Mean nearest-neighbour distance, band gap and density of crystals of space group P4/mmm

Here are 8 crystals of space group P4/mmm with their mean nearest-neighbour distance, band gap and density. The values come from PBE+D4 calculations run in CP2K. No calculation is behind the mean atomic mass. It is read off the formula.

```
crystal     mean nearest-neighbour distance (Å)  band gap (eV)  mean atomic mass (u)  density (g/cm³)
NaCaO2                                   2.3863            0.0                 23.77            2.852
RbKBr2                                   3.4017            4.2                 71.09            2.998
RbNaBr2                                  3.2992            3.6                 67.07            3.094
K2NaBiF6                                 2.3696            3.3                 42.42            3.601
CaAg2H2Cl2                               2.3278            0.0                 46.96            3.770
CuSe3                                    2.4245            0.0                 75.11            5.965
TeSe                                     2.9933            0.0                103.29            6.375
Mg2AgAu                                  2.8513            0.0                 88.36            8.226
```

- Of all the crystals here, NaCaO2 has the lowest density, 2.852 g/cm³, and Mg2AgAu the highest, 8.226 g/cm³.
- On the whole, mean atomic mass goes up with density: where the density is higher, the mean atomic mass tends to be higher too.
- Compare K2NaBiF6 and RbKBr2: K2NaBiF6 has a density of 3.601 g/cm³ and RbKBr2 one of 2.998 g/cm³, so K2NaBiF6 has the higher density. Its mean atomic mass is lower, though: 42.42 u for K2NaBiF6, 71.09 u for RbKBr2.
- Although RbKBr2 has heavier atoms, it is less dense than K2NaBiF6, because each atom takes up more room (39.375 Å³ versus 19.560 Å³). Density is the mean atomic mass divided by the volume per atom, so this accounts for the difference.